### Table of net spin moment per atom and volume per atom for crystals that contain copper

Here 15 crystals that contain copper are compared by their net spin moment per atom and volume per atom, each value calculated with PBEsol as implemented in the unnamed code.

| crystal | structure | net moment per atom (μB) | volume per atom (Å³) |
|---|---|---|---|
| MnCu2SnS4 | I-4 | 0.62 | 19.61 |
| FeCu3Se2S2 | Cmm2 | 0.38 | 19.07 |
| CoCuAgRh | P1 | 0.61 | 13.19 |
| Cu2PtRh | I-4m2 | 0.09 | 12.97 |
| Mg2ZnCuO4 | Pm | 0.12 | 12.18 |
| NiCu3Pt | R3m | 0.09 | 12.13 |
| Zn2CuAs2O8 | P-1 | 0.08 | 12.04 |
| LiCu2F5 | Cmcm | 0.25 | 11.98 |
| Fe3CoCuPd | Amm2 | 1.63 | 11.77 |
| MgCoCu2O4 | Cm | 0.00 | 11.26 |
| Co3NiCu4 | Pm | 0.65 | 10.86 |
| Co9Cu5 | P3m1 | 0.99 | 10.71 |
| Mn6AlCuC2 | P4/mmm | 1.01 | 10.70 |
| Li2CuO2 | Immm | 0.20 | 9.68 |
| Mg5Cu2O7 | C2/m | 0.09 | 9.29 |

The volume per atom ranges from 9.29 Å³ for Mg5Cu2O7 up to 19.61 Å³ for MnCu2SnS4. Plotted against each other, net spin moment per atom and volume per atom would show no clear trend in this table. For MnCu2SnS4 the net spin moment per atom is 0.62 μB, for CoCuAgRh it is 0.61 μB, nearly equal. Their volume per atom, however, is 19.61 Å³ and 13.19 Å³ respectively.